# Work function and density of states near the Fermi level of films with (111) faces

The following table summarizes the work function and density of states near the Fermi level of 8 films with (111) faces, as calculated with VASP at the RPBE level. All calculations were performed on geometries previously relaxed with PBE.

| crystal | crystal structure | film | work function (eV) | DOS within 0.2 eV of the Fermi level (states/eV per atom) |
|---|---|---|---|---|
| ZnPt3(111) | Cu3Au type | 6.8 Å | 5.030 | 0.991 |
| FeSi2(111) | fluorite | 9.3 Å | 4.751 | 0.716 |
| NbIr3(111) | Cu3Au type | 9.1 Å | 5.043 | 0.823 |
| Ga2Fe3Pt3(111) | – | 8 Å, Pt at the surface | 4.663 | 0.679 |
| Cu3Pt(111) | Cu3Au type | 8.6 Å | 4.778 | 0.363 |
| GaFe3(111) | – | 8 Å, Fe at the surface | 4.606 | 0.890 |
| MnPt3(111) | Cu3Au type | 11.3 Å | 4.988 | 0.893 |
| K(111) | bcc | 10.6 Å | 2.188 | 0.982 |

The smallest work function is obtained for K(111), with 2.188 eV, and the largest for NbIr3(111), with 5.043 eV. No clear relation between the work function and the density of states near the Fermi level is apparent in this table. The work function of FeSi2(111) and Cu3Pt(111) is almost the same (4.751 eV and 4.778 eV), but their density of states near the Fermi level differs clearly (0.716 states/eV per atom and 0.363 states/eV per atom).